The mean nearest-neighbour distance and formation energy of crystals that contain silicon

This table gives calculated mean nearest-neighbour distance and formation energy for 10 crystals that contain silicon. The method is PBEsol, and the program is the unnamed code. No calculation enters the mean atomic mass, which is fixed by the formula of each crystal.

```json
[
  {"crystal": "Si2GeC", "structure": "P-4m2", "mean atomic mass (u)": 35.2, "mean nearest-neighbour distance (Å)": 2.06, "formation energy (eV/atom)": 0.28},
  {"crystal": "Si8Ge2SnC", "structure": "P1", "mean atomic mass (u)": 41.7, "mean nearest-neighbour distance (Å)": 2.20, "formation energy (eV/atom)": 0.18},
  {"crystal": "ZrW3Si8", "structure": "Cm", "mean atomic mass (u)": 72.3, "mean nearest-neighbour distance (Å)": 2.51, "formation energy (eV/atom)": -0.21},
  {"crystal": "CoPdIrRuSi8", "structure": "Pmm2", "mean atomic mass (u)": 56.9, "mean nearest-neighbour distance (Å)": 2.36, "formation energy (eV/atom)": -0.46},
  {"crystal": "CaMgSi2P4", "structure": "I-4", "mean atomic mass (u)": 30.6, "mean nearest-neighbour distance (Å)": 2.35, "formation energy (eV/atom)": -0.52},
  {"crystal": "CaSiP2", "structure": "I-42d", "mean atomic mass (u)": 32.5, "mean nearest-neighbour distance (Å)": 2.39, "formation energy (eV/atom)": -0.69},
  {"crystal": "Hf2CoNi2PtSi4", "structure": "Cm", "mean atomic mass (u)": 84.1, "mean nearest-neighbour distance (Å)": 2.37, "formation energy (eV/atom)": -0.81},
  {"crystal": "ZrNbSi2", "structure": "P2_1/m", "mean atomic mass (u)": 60.1, "mean nearest-neighbour distance (Å)": 2.54, "formation energy (eV/atom)": -0.82},
  {"crystal": "LuPt2Si2", "structure": "I4/mmm", "mean atomic mass (u)": 124.3, "mean nearest-neighbour distance (Å)": 2.51, "formation energy (eV/atom)": -1.00},
  {"crystal": "Zr3TiPt4Si4", "structure": "Pm", "mean atomic mass (u)": 101.2, "mean nearest-neighbour distance (Å)": 2.53, "formation energy (eV/atom)": -1.19}
]
```

As a rule, though not without exceptions, a larger mean nearest-neighbour distance goes with a lower formation energy in this table. ZrW3Si8 and Hf2CoNi2PtSi4 go against the tendency. With 2.51 Å against 2.37 Å, the mean nearest-neighbour distance of ZrW3Si8 is larger, while its formation energy, -0.21 eV/atom, is higher than that of Hf2CoNi2PtSi4, -0.81 eV/atom.